None of the values in this table are measured. The elastic constant C33, heat capacity at 300 K, lattice parameter c and Grüneisen parameter of these 7 crystals of space group I4_1/a that contain oxygen come from PET-OMAD-S calculations carried out in UPET.

| crystal | C33 (GPa) | isobaric heat capacity at 300 K (J/(K·mol of atoms)) | c (Å) | Grüneisen parameter at 300 K |
|---|---|---|---|---|
| BiVO4 | 179 | 20 | 11.560 | 1.8 |
| KTcO4 | 35 | 20 | 12.633 | 1.5 |
| SnSiO4 | 208 | 17 | 10.695 | 1.3 |
| ZrSiO4 | 326 | 17 | 10.463 | 1.1 |
| HfGeO4 | 334 | 18 | 10.454 | 1.1 |
| BaWO4 | 81 | 20 | 12.568 | 1.1 |
| ZrGeO4 | 314 | 18 | 10.527 | 1.1 |

Sorted by elastic constant C33, the crystals stand in reverse order of lattice parameter c, with no exceptions. Of all the crystals listed, HfGeO4 has the highest elastic constant C33 (334 GPa) and KTcO4 the lowest (35 GPa).